# Minimum direct gaps calculated for crystals that contain aluminium

For 13 crystals that contain aluminium, the minimum direct gaps were calculated with GLLB-SC using GPAW 26.7.0 and are given below. Before these calculations, all structures had been relaxed with rev-vdW-DF2. The mean atomic mass is not a calculated result but follows directly from the formula.

| crystal | structure | minimum direct gap (eV) | mean atomic mass (u) |
|---|---|---|---|
| AlB3N4 | Pm | 5.946 | 14 |
| AlBN2 | Pmmn | 5.915 | 16 |
| Al3B5N8 | Pmm2 | 5.850 | 15 |
| AlB2N3 | Cm | 5.795 | 15 |
| AlBN2 | P-62m | 5.358 | 16 |
| AlB2N3 | Cmcm | 4.781 | 15 |
| AlBN2 | P-3m1 | 4.694 | 16 |
| AlN | P6_3/mmc | 4.566 | 20 |
| Al2PCl | P-6m2 | 1.823 | 30 |
| AlIn2N3 | Cmcm | 1.553 | 50 |
| AlB5As6 | Pm | 1.162 | 44 |
| AlInTeSe | P3m1 | 1.144 | 87 |
| AlB3P2N2 | P3m1 | 0.268 | 19 |

Among these crystals, the minimum direct gap is largest for AlB3N4, at 5.946 eV, and smallest for AlB3P2N2, at 0.268 eV. As a tendency, the minimum direct gap is smaller for the crystals with a higher mean atomic mass. AlBN2 (Pmmn) and AlB2N3 (Cmcm) run against this tendency. The mean atomic mass is 16 u for AlBN2 (Pmmn) and 15 u for AlB2N3 (Cmcm), but the minimum direct gap of AlBN2 (Pmmn), 5.915 eV, is larger than that of AlB2N3 (Cmcm), 4.781 eV. The 10 crystals that contain nitrogen have a mean minimum direct gap of 4.473 eV. For the others, the mean is 1.376 eV.